# Computed elastic constant C11, Young's modulus and longitudinal speed of sound for crystals that contain tin

Below are 8 crystals that contain tin. Their elastic constant C11, Young's modulus and longitudinal speed of sound were calculated with MACE-MPA-0. The program was MACE 0.3.16. The mean atomic mass comes from the formula alone. No calculation was needed for it.

| crystal | C11 (GPa) | mean atomic mass (u) | Young's modulus (GPa) | longitudinal speed of sound (km/s) |
|---|---|---|---|---|
| Si4SnC5 (I-4) | 339 | 29.1 | 325 | 9.36 |
| BaNb2SnO6 (P4/mmm) | 298 | 53.8 | 135 | 6.17 |
| Nb8Sn (I4/mmm) | 216 | 95.8 | 100 | 5.02 |
| GdAuSn (half-Heusler) | 130 | 157.6 | 96 | 3.67 |
| RbSn2As3O12 (R-3) | 77 | 41.1 | 86 | 4.65 |
| Sn3SeS2 (P-3m1) | 78 | 83.2 | 54 | 3.88 |
| Na2SnBiAsS6 (P3) | 60 | 58.3 | 26 | 3.18 |
| AgSnBi (R-3m) | 35 | 145.2 | 21 | 2.19 |

The Young's modulus and the longitudinal speed of sound tend to rise together. There may be exceptions. Compare GdAuSn with RbSn2As3O12. GdAuSn has a Young's modulus of 96 GPa, RbSn2As3O12 one of 86 GPa. Still, GdAuSn has a lower longitudinal speed of sound, with 3.67 km/s against 4.65 km/s. The longitudinal speed of sound ranges from 2.19 km/s for AgSnBi to 9.36 km/s for Si4SnC5.